We calculated the minimum direct gaps for 7 crystals that contain aluminium with SCAN in VASP. The results are given in the table. Before these calculations, the crystal structures had been relaxed with PBE+D3(BJ). Unlike the other columns, the mean atomic mass was not calculated but taken from the chemical formula.

| crystal | mean atomic mass (u) | minimum direct gap (eV) |
|---|---|---|
| AlB7N8 (Imm2) | 13.4 | 3.134 |
| AlB2N3 (Amm2) | 15.1 | 3.116 |
| Al2PN (P-6m2) | 24.7 | 0.983 |
| MgAl2Se2S2 (R-3m) | 42.9 | 2.962 |
| Na2Al2Se3S (P3m1) | 46.1 | 0.269 |
| AlGaAsN (P-6m2) | 46.4 | 0.448 |
| K2Al2Se3S (P3m1) | 50.1 | 0.186 |

In this set, the minimum direct gap ranged from 0.186 eV for K2Al2Se3S to 3.134 eV for AlB7N8. As a rule, though not without exceptions, the crystals with the higher mean atomic mass were those with the smaller minimum direct gap. For MgAl2Se2S2 compared with Al2PN, the tendency was reversed. The mean atomic mass was 42.9 u against 24.7 u, while the minimum direct gap was 2.962 eV against 0.983 eV, so MgAl2Se2S2 had the higher mean atomic mass and still the larger minimum direct gap.